Below are 9 crystals of space group Cmmm that contain oxygen. For each, the table gives minimum optical phonon frequency, maximum zone-centre phonon frequency without LO shift and lattice parameter a as calculated with MACE-MPA-0+D3(BJ) in MACE.

```
crystal     min. optical phonon at Γ (cm⁻¹)  max. phonon at Γ, no LO shift (cm⁻¹)  a (Å)
TaSbO4                              −117.20                                   685   7.08
Ba3Ti2SnO9                          −238.22                                   717   5.72
Ba2SrSn3O9                            44.93                                   723   5.85
Ba2SrTi3O9                          −162.77                                   754   5.63
Zr3GeO8                               63.59                                   756   6.75
ZrTi2Pb3O9                          −177.55                                   814   5.71
Sr3ZrTi2O9                          −199.33                                   836   5.65
SiGe2SnO8                            154.59                                   839   6.25
Sc3TaO7                             −261.36                                   907   6.96
```

There is no clear link between lattice parameter a and minimum optical phonon frequency here. Minimum optical phonon frequency ranges from −261.36 cm⁻¹ for Sc3TaO7 to 154.59 cm⁻¹ for SiGe2SnO8.

Negative frequencies in the table are imaginary frequencies. Where one appears, the structure is not stable in this form.